# Sheets that contain selenium: effective electron mass and effective hole mass

Calculations with PBE+D3(BJ) in GPAW gave the effective electron mass and effective hole mass listed here for 7 sheets that contain selenium.

```json
[
  {"crystal": "Ga4SeS3", "form": "3 layers", "electron mass (mₑ)": 0.19, "hole mass (mₑ)": 3.11},
  {"crystal": "BiSbSe3", "form": "single layer", "electron mass (mₑ)": 0.17, "hole mass (mₑ)": 0.67},
  {"crystal": "Y2Bi2Te3Se3", "form": "single layer", "electron mass (mₑ)": 0.17, "hole mass (mₑ)": 0.46},
  {"crystal": "As2Se3", "form": "3 layers", "electron mass (mₑ)": 0.61, "hole mass (mₑ)": 0.36},
  {"crystal": "GaInSeS", "form": "single layer", "electron mass (mₑ)": 0.20, "hole mass (mₑ)": 0.29},
  {"crystal": "BiSbTe2Se", "form": "2 layers", "electron mass (mₑ)": 0.09, "hole mass (mₑ)": 0.28},
  {"crystal": "In4TeSeS2", "form": "single layer", "electron mass (mₑ)": 0.21, "hole mass (mₑ)": 0.27}
]
```

Sorting the crystals by effective electron mass reveals no clear pattern in the effective hole mass. As2Se3 has the largest effective electron mass, 0.61 mₑ, while BiSbTe2Se has the smallest, 0.09 mₑ. Of the crystals, 3 contain bismuth. Their mean effective electron mass is 0.14 mₑ, compared with 0.30 mₑ for the remainder.